# Computed band gap and mean nearest-neighbour distance of crystals of space group C2/c

We calculated the band gap and mean nearest-neighbour distance of 11 crystals of space group C2/c with PBEsol. The calculations were run in CP2K 2026.2, and the results are collected in the table below. Unlike the other columns, the mean atomic mass was not calculated but simply taken from the formula.

| crystal | band gap (eV) | mean atomic mass (u) | mean nearest-neighbour distance (Å) |
|---|---|---|---|
| Ag2Au | 0.0 | 137.6 | 2.87 |
| AgAuPt | 0.0 | 166.6 | 2.80 |
| W2F5 | 0.0 | 66.1 | 1.98 |
| RbReN2F2 | 1.3 | 56.3 | 1.98 |
| YTaO4 | 4.1 | 55.6 | 1.96 |
| VAg3O4 | 0.7 | 54.8 | 1.92 |
| Ta2O5 | 3.1 | 63.1 | 1.89 |
| ScCuW2O8 | 0.8 | 50.3 | 1.89 |
| LuScTi2O7 | 3.5 | 38.9 | 1.88 |
| GaCuW2O8 | 0.8 | 52.4 | 1.88 |
| V2O5 | 1.3 | 26.0 | 1.70 |

Of the crystals listed, Ag2Au has the largest mean nearest-neighbour distance, at 2.87 Å, and V2O5 has the smallest mean nearest-neighbour distance, at 1.70 Å. Broadly, the mean atomic mass follows the mean nearest-neighbour distance: a larger mean nearest-neighbour distance mostly goes with a higher mean atomic mass. One exception is YTaO4. Its mean nearest-neighbour distance is larger than that of Ta2O5 (1.96 Å against 1.89 Å), yet its mean atomic mass is lower (55.6 u against 63.1 u).